Below are elastic constant C12, minimum optical phonon frequency and longitudinal speed of sound of 14 crystals of two elements. All values come from PBE calculations run in Quantum ESPRESSO 7.5.

```
crystal               C12 (GPa)  min. optical phonon at Γ (cm⁻¹)  longitudinal speed of sound (km/s)
NbN (NiAs type)             211                           167.03                                 8.2
Mg2Si (antifluorite)         23                           255.13                                 7.6
ScF3 (ReO3 type)             18                           133.11                                 7.6
TaN (WC type)               202                           513.30                                 6.7
RuSi (P2_13)                162                           159.02                                 6.5
Ca2Si (antifluorite)         14                           188.54                                 6.0
NbAs (I4_1md)               142                           142.32                                 5.9
AgMo3 (Cu3Au type)          196                           146.50                                 5.7
ZnS (wurtzite)               52                            69.89                                 5.3
K2O (antifluorite)           11                           151.25                                 4.4
BaF2 (fluorite)              37                           164.86                                 4.3
MgTe2 (Pa-3)                 25                            54.71                                 3.6
Ba2Si (antifluorite)          7                            75.18                                 3.1
Rb2Te (antifluorite)          7                            68.84                                 2.5
```

Where the longitudinal speed of sound is higher, the minimum optical phonon frequency is higher in most cases. The comparison between ScF3 and BaF2 breaks the pattern. The longitudinal speed of sound is 7.6 km/s for ScF3 and 4.3 km/s for BaF2, but the minimum optical phonon frequency of ScF3, 133.11 cm⁻¹, is lower than the 164.86 cm⁻¹ found for BaF2. Of all entries, NbN has the highest longitudinal speed of sound at 8.2 km/s, while Rb2Te has the lowest at 2.5 km/s.